Table of crystals that contain scandium with computed minimum direct gap and transverse speed of sound

For 13 crystals that contain scandium, we calculated minimum direct gap and transverse speed of sound with PBE as implemented in the unnamed code, and the results are collected below.

| crystal | structure | minimum direct gap (eV) | transverse speed of sound (km/s) |
|---|---|---|---|
| Sc3InN4 | I4/mmm | 0.7 | 4.91 |
| Sc3In2N5 | R-3m | 1.9 | 4.26 |
| ScAlBi2O6 | R3 | 1.9 | 2.67 |
| ScAlP2 | P3m1 | 1.8 | 2.74 |
| YSc2AlN4 | R3m | 1.4 | 5.07 |
| YSc2GaN4 | R3m | 1.5 | 4.02 |
| Sc3InN4 | Pm-3m | 0.7 | 4.94 |
| ScAlGa2O6 | R3 | 3.8 | 4.17 |
| Sc4GaN5 | C2/m | 1.3 | 5.20 |
| Sc3GaO6 | R-3 | 4.4 | 4.19 |
| Sc3GaN4 | Cmmm | 0.5 | 5.07 |
| Sc2GaN3 | P3m1 | 2.1 | 3.50 |
| YSc2N3 | Cmcm | 0.5 | 5.28 |

- The transverse speed of sound hardly separates Sc3In2N5 (4.26 km/s) from Sc3GaO6 (4.19 km/s), while the minimum direct gap does: 1.9 eV for Sc3In2N5, 4.4 eV for Sc3GaO6.
- On the whole, a crystal with a higher transverse speed of sound usually has a smaller minimum direct gap.
- Look at Sc3GaO6 and ScAlP2 to see that the rule is not strict: Sc3GaO6 has a higher transverse speed of sound (4.19 km/s against 2.74 km/s), but a larger minimum direct gap (4.4 eV against 1.8 eV).